This table covers 8 films that contain tantalum. Their density of states near the Fermi level and work function were calculated with WC using Quantum ESPRESSO. The geometries used here come from an earlier relaxation with PBEsol.

| crystal | crystal structure | film | DOS within 0.2 eV of the Fermi level (states/eV per atom) | work function (eV) |
|---|---|---|---|---|
| Zr2Hf4Ta9(001) | – | 9 Å, Zr at the surface | 1.192 | 3.335 |
| Hf2Ta3(001) | – | 9 Å, Hf at the surface | 1.188 | 3.478 |
| Ta4W(100) | – | 7 Å, Ta at the surface | 0.974 | 4.083 |
| TaMoN(100) | P4/nmm | 7.7 Å | 0.667 | 4.019 |
| TaNbC(11-20) | P3m1 | 9.3 Å | 0.589 | 3.531 |
| TaP(11-20) | WC type | 11.5 Å | 0.432 | 4.223 |
| HfTa2N3(10-10) | – | 8 Å, Hf at the surface | 0.346 | 3.865 |
| MgTa2CdN4(110) | – | 9 Å, Cd at the surface | 0.281 | 2.792 |

In this set the work function is largest for TaP(11-20) (4.223 eV) and smallest for MgTa2CdN4(110) (2.792 eV). Sorting the table by work function does not bring the densities of states near the Fermi level into any clear order. Close in work function at 3.478 eV and 3.531 eV, Hf2Ta3(001) and TaNbC(11-20) stand well apart in density of states near the Fermi level, at 1.188 states/eV per atom and 0.589 states/eV per atom.